The 11 crystals that contain iron in the table come with their mean nearest-neighbour distance and density. These are PET-OMat-S results from UPET 0.3.1. The mean atomic mass follows directly from each formula.

```
crystal     structure  mean nearest-neighbour distance (Å)  density (g/cm³)  mean atomic mass (u)
TiFeO3            R3c                                 1.92              4.6                 30.34
Fe3O4           F-43m                                 1.97              4.9                 33.08
FeCo2NiB2          Cm                                 2.12              8.0                 42.34
AlFe2          P6/mmm                                 2.43              6.1                 46.22
Fe2Ni           P-3m1                                 2.44              8.3                 56.79
AlFeBi2O6         R-3                                 2.05              8.3                 59.68
Cs2TlFeF6       Fm-3m                                 2.32              5.2                 64.00
Fe2SiSn         P-6m2                                 2.44              7.1                 64.62
Fe2NiBi3S8        R3m                                 2.41              5.6                 75.27
FeNiTe2         P-3m1                                 2.60              8.6                 92.43
FeCuPt2        P4/mmm                                 2.67             15.1                127.39
```

Where the mean atomic mass is higher, the mean nearest-neighbour distance is usually larger too. The tendency does not hold for Fe2NiBi3S8 compared with Fe2Ni. Fe2NiBi3S8 has the higher mean atomic mass, 75.27 u against 56.79 u. Its mean nearest-neighbour distance of 2.41 Å is still smaller than the 2.44 Å of Fe2Ni. Another exception is AlFeBi2O6 compared with AlFe2. The higher mean atomic mass belongs to AlFeBi2O6, with 59.68 u versus 46.22 u for AlFe2. The mean nearest-neighbour distance of AlFeBi2O6 is still smaller, at 2.05 Å versus 2.43 Å for AlFe2. The largest mean nearest-neighbour distance in the table belongs to FeCuPt2, at 2.67 Å. The smallest belongs to TiFeO3, at 1.92 Å.